**The density of states near the Fermi level, density and mean nearest-neighbour distance of crystals of two elements**

For 12 crystals of two elements we list here the density of states near the Fermi level, density and mean nearest-neighbour distance, which were obtained from calculations with PBEsol, carried out in Quantum ESPRESSO.

```
crystal	structure	DOS within 0.2 eV of the Fermi level (states/eV per atom)	density (g/cm³)	mean nearest-neighbour distance (Å)
Al4Ni3	R-3m	0.569	5.2	2.430
NiSb	zinc blende	0.815	6.7	2.436
Si5Sn3	P3m1	0.218	4.2	2.469
Al3Co	R-3m	0.487	4.2	2.517
CoPd	CsCl type	1.635	10.6	2.560
Al4Co	I4/mmm	0.427	3.9	2.567
NiMo5	P-6m2	1.105	10.1	2.657
Ru3W2	I4/mmm	0.888	15.5	2.674
YNi3	Cu3Au type	0.977	8.1	2.683
LaZn5	P6/mmm	0.384	7.5	2.685
NbMo2	Fmmm	0.538	9.9	2.700
MnPd3	Cu3Au type	0.968	10.8	2.727
```

A tendency can be seen between the two properties, in that a higher density of states near the Fermi level usually comes with a higher density. The tendency does not hold everywhere. Compared with Ru3W2, NiMo5 has the higher density of states near the Fermi level (1.105 states/eV per atom against 0.888 states/eV per atom) but a density that is lower, 10.1 g/cm³ against 15.5 g/cm³. The 3 crystals that contain aluminium have a mean density of 4.4 g/cm³, whereas the others average 9.3 g/cm³.